Computed values for crystals that contain sulfur: band gaps

Calculations with PBEsol+D3(BJ) in GPAW 26.7.0 gave the band gaps of 15 crystals that contain sulfur. The table below shows the results. The calculations used structures relaxed beforehand with PBEsol. Unlike the other values, the mean atomic mass follows directly from the formula. Calculations of this kind do not show whether all of these crystals can be made. Some of them exist only on paper.

| crystal | structure | mean atomic mass (u) | band gap (eV) |
|---|---|---|---|
| BeSnSeS | P3m1 | 59.69 | 0.954 |
| HgSO4 | Pmn2_1 | 49.44 | 1.603 |
| AlGaCdS4 | I-4 | 48.19 | 2.431 |
| GeS2 | I-42d | 45.58 | 2.380 |
| AuBiS2 | P3m1 | 117.52 | 0.000 |
| AlGaS3 | R-3c | 38.58 | 1.153 |
| SiGeSn2Se4S4 | C2 | 65.19 | 1.560 |
| Cu2ZnSnS4 | I-42m | 54.93 | 0.000 |
| Al4SeS3 | Pm | 35.38 | 1.654 |
| SiSnSe2S2 | C2 | 61.48 | 1.591 |
| Zn2CdTeS2 | P3m1 | 72.48 | 0.000 |
| LiHS | Pmc2_1 | 13.34 | 3.272 |
| AlInS3 | R3c | 47.60 | 1.533 |
| MgCd2S3 | Imm2 | 57.55 | 1.659 |
| SiS2 | I-42d | 30.74 | 2.882 |

Most crystals with a higher mean atomic mass show a smaller band gap. Compare MgCd2S3 and AlGaS3. The mean atomic mass is 57.55 u for MgCd2S3 and 38.58 u for AlGaS3. The band gap is 1.659 eV for MgCd2S3 and 1.153 eV for AlGaS3. So MgCd2S3 has the higher mean atomic mass but the larger band gap.